## Calculated effective electron mass and density, crystals that contain antimony

Runs in VASP with rev-vdW-DF2 gave the effective electron mass and density of the 15 crystals that contain antimony listed in the table.

| crystal | structure | electron mass (mₑ) | density (g/cm³) |
|---|---|---|---|
| B6SbN5 | R32 | 0.747 | 3.089 |
| SbF5 | P6_3/mmc | 0.789 | 3.629 |
| Sb2S3 | C2/m | 0.239 | 4.567 |
| Ge3Sb2O9 | P6_3/m | 1.012 | 4.780 |
| BiSb3S6 | Cm | 0.238 | 5.111 |
| CaSb2O6 | P-31m | 0.390 | 5.181 |
| ScAlSb2O6 | Pmm2 | 0.321 | 5.350 |
| Sb3As5Se12 | Pm | 0.318 | 5.467 |
| BiSbS3 | Cm | 0.222 | 5.660 |
| Bi5SbS9 | Cm | 0.196 | 6.220 |
| BiSbTeSeS | Cm | 0.366 | 6.457 |
| Sb2TeO2 | R3m | 0.335 | 6.648 |
| Ge2BiSbTe5 | P3m1 | 0.106 | 6.702 |
| BiSbTe2Se | R3m | 0.104 | 6.948 |
| GeBi3SbTe7 | P3m1 | 0.108 | 7.212 |

The largest effective electron mass in the table was found for Ge3Sb2O9, at 1.012 mₑ. The smallest effective electron mass was that of BiSbTe2Se, at 0.104 mₑ. Crystals with a larger effective electron mass mostly had a lower density. Against this tendency, the density of BiSbTeSeS (6.457 g/cm³) was higher than that of BiSb3S6 (5.111 g/cm³), even though BiSbTeSeS had the larger effective electron mass (0.366 mₑ against 0.238 mₑ). For the 7 crystals that contain bismuth, the mean effective electron mass came to 0.191 mₑ. For the remaining crystals it came to 0.519 mₑ. These calculations did not show whether all of these crystals can be made. Some of them exist only on paper.